# Crystals that contain sulfur: calculated band gaps

The band gaps of 12 crystals that contain sulfur are tabulated below. I obtained them from calculations with LDA, carried out in Elk 10.4.9. All structures used here had already been relaxed with r2SCAN. Mean atomic masses are taken from the formulas, not from the calculations.

| crystal | band gap (eV) | mean atomic mass (u) |
|---|---|---|
| PbS (P4_2/mmc) | 0.00 | 119.6 |
| CdS (zinc blende) | 0.81 | 72.2 |
| SnS2 (Fd-3m) | 1.02 | 60.9 |
| In4SeS3 (Pm-3m) | 0.00 | 79.3 |
| InS (rock salt) | 0.00 | 73.4 |
| TiSn3S8 (R-3m) | 0.44 | 55.0 |
| CsLi3S2 (P-3m1) | 2.46 | 36.3 |
| MgS (rock salt) | 2.57 | 28.2 |
| NbS (zinc blende) | 0.00 | 62.5 |
| SrS (rock salt) | 2.30 | 59.8 |
| CaS (rock salt) | 2.16 | 36.1 |
| Pb2SeS (R-3m) | 0.28 | 131.4 |

In MgS 2.57 eV, CaS 2.16 eV, SrS 2.30 eV, where a single element is replaced by the next one down its group each time, the band gap neither rises nor falls all the way. The data show an inverse link between band gap and mean atomic mass, although some crystals may not follow it. An example against the trend: Pb2SeS has a larger band gap than InS, 0.28 eV compared with 0.00 eV, and still a higher mean atomic mass, 131.4 u compared with 73.4 u.